Calculations with PET-OMAD-S in UPET were carried out for 10 crystals of four elements, and the resulting elastic constant C13, density and Young's modulus are collected below.

```
crystal    structure  C13 (GPa)  density (g/cm³)  Young's modulus (GPa)
TiTaCN          P3m1     199.75           10.032                 391.20
MgCd2SeS2       P3m1      38.81            4.319                  43.93
Cs2GeCS        P-6m2       3.12            4.990                  44.08
TaNbMoP3         P-6     158.67            8.534                 278.85
Li2TaVSe6         R3      32.09            5.883                  43.09
BaGaSiH         P3m1      27.34            4.902                  86.88
NaAg2SbS4      I-42m      37.78            4.137                  22.68
ZnAlInSe4        I-4      25.07            4.995                  53.44
Sc3AlInN5        R3m      98.66            5.301                 302.43
Nb6WAs5C2       P3m1     146.88            8.953                 277.11
```

The density and the Young's modulus tend to rise together, with a higher density usually accompanied by a higher Young's modulus. An exception is seen for Li2TaVSe6 and BaGaSiH: Li2TaVSe6 has the higher density of the two (5.883 g/cm³ against 4.902 g/cm³), yet its Young's modulus is lower (43.09 GPa against 86.88 GPa). Of the crystals listed, TiTaCN has the highest Young's modulus, at 391.20 GPa, and NaAg2SbS4 the lowest, at 22.68 GPa.